The table below lists the maximum atomic spin moment and distance to the site's neighbours I have calculated so far for 19 point defects in crystals that contain cobalt, using PBE in Quantum ESPRESSO 7.5.

\begin{tabular}{lrrrr}
\hline
crystal & crystal structure & defect & max. spin moment of an atom (μB) & mean distance to neighbours (Å) \\
\hline
Al2CoCu & P4/mmm & 25\% Ru & 0.36 & 2.53 \\
CaCo4O8 & R-3m & F-doped, cell of 26 atoms & 0.41 & 2.01 \\
Al2CoRh & P4/mmm & 25\% Zn & 0.50 & 2.61 \\
Co3Sn2S2 & R-3m & Br-doped, cell of 28 atoms & 0.60 & 2.35 \\
CaCo2As2 & I4/mmm & 10\% Ge & 0.69 & 2.34 \\
CoPtO2 & R-3m & 25\% Fe, −2.25\% biaxial strain in the (0001) plane & 0.69 & 1.90 \\
Ti4Al7Co & Pmmm & 14.3\% Zn & 1.09 & 2.80 \\
VCo2Sn & Heusler & Ta-doped, cell of 32 atoms & 1.13 & 2.61 \\
AlCo2Ni & I4/mmm & 20\% Cd & 1.51 & 2.62 \\
Co2NiIr & P3m1 & 25\% Li & 1.80 & 2.60 \\
Co & fcc & 3.7\% Ru & 1.82 & 2.53 \\
CoRh & R-3m & Au-doped, cell of 32 atoms & 2.02 & 2.68 \\
CoNiPd2 & P4/mmm & 12.5\% Cu & 2.10 & 2.68 \\
Zr2FeCo3 & R-3m & 25\% Na & 2.27 & 2.92 \\
Fe7Co & Im-3m & Mn-doped, cell of 32 atoms & 2.50 & 2.45 \\
Co3Ni2Cu & P-3m1 & 16.7\% Fe & 2.59 & 2.51 \\
FeCo2Ni & P4/mmm & 25\% Zn & 2.68 & 2.53 \\
FeCo & CsCl type & Mn-doped, cell of 32 atoms & 3.11 & 2.49 \\
CoNiF4 & Cmmm & Fe-doped, cell of 24 atoms & 3.54 & 2.04 \\
\hline
\end{tabular}

Of the crystals in the table, Zr2FeCo3 with 25% Na has the largest distance to the site's neighbours (2.92 Å) and CoPtO2 with 25% Fe the smallest distance to the site's neighbours (1.90 Å). I looked for a trend between maximum atomic spin moment and distance to the site's neighbours but found none that is clear in these data.